With revTPSS in VASP, the volume per atom and minimum direct gap were calculated for 7 crystals with the fluorite structure. The table collects the results.

```json
[
  {"crystal": "CaH2", "volume per atom (Å³)": 13.3, "minimum direct gap (eV)": 3.61},
  {"crystal": "CdF2", "volume per atom (Å³)": 13.3, "minimum direct gap (eV)": 3.66},
  {"crystal": "CaBr2", "volume per atom (Å³)": 30.4, "minimum direct gap (eV)": 4.13},
  {"crystal": "CaCl2", "volume per atom (Å³)": 25.3, "minimum direct gap (eV)": 5.15},
  {"crystal": "BaF2", "volume per atom (Å³)": 20.2, "minimum direct gap (eV)": 7.16},
  {"crystal": "MgF2", "volume per atom (Å³)": 10.0, "minimum direct gap (eV)": 7.18},
  {"crystal": "CaF2", "volume per atom (Å³)": 13.7, "minimum direct gap (eV)": 7.79}
]
```

At the top end of the volume per atom range stands CaBr2 with 30.4 Å³. The bottom end is MgF2 with 10.0 Å³. As far as this table goes, minimum direct gap does not follow volume per atom in any clear way. Along CaF2 13.7 Å³, CaCl2 25.3 Å³, CaBr2 30.4 Å³, where one element moves down its group of the periodic table, the volume per atom goes up at every step.